## Crystals of space group C2/m that contain oxygen: band gaps

Below are 16 crystals of space group C2/m that contain oxygen. The columns give their band gaps. These values come from PBEsol calculations in CP2K. Mean atomic mass is taken from the formula. It is not part of the computed results.

| crystal | band gap (eV) | mean atomic mass (u) |
|---|---|---|
| In2Ge2O7 | 1.662 | 44.3 |
| Ta6O13 | 0.000 | 68.1 |
| MgZn2O3 | 1.390 | 33.8 |
| AlWO4 | 1.111 | 45.8 |
| Mg4ZnO5 | 3.251 | 24.3 |
| Cd2P2O7 | 2.817 | 36.3 |
| HfNbIr2O8 | 0.000 | 65.3 |
| Bi4AsIO4 | 0.000 | 110.2 |
| Ce3SnO8 | 1.874 | 55.6 |
| Ru3WO8 | 0.000 | 51.3 |
| Ce3TiO8 | 1.893 | 49.7 |
| TiGe3O8 | 1.609 | 32.8 |
| HfTa3O8 | 0.000 | 70.8 |
| W2SiGeO8 | 0.000 | 49.7 |
| SrTaNO2 | 1.018 | 62.9 |
| NbCoO4 | 0.272 | 36.0 |

The mean atomic mass mostly falls as the band gap grows. A few crystals may break this pattern. An exception: Ce3SnO8 has a band gap of 1.874 eV, above the 0.272 eV of NbCoO4. Its mean atomic mass, 55.6 u, is higher than the 36.0 u of NbCoO4. Not all of these crystals are known to be makeable. Calculations like these cannot decide that. Some exist only on paper.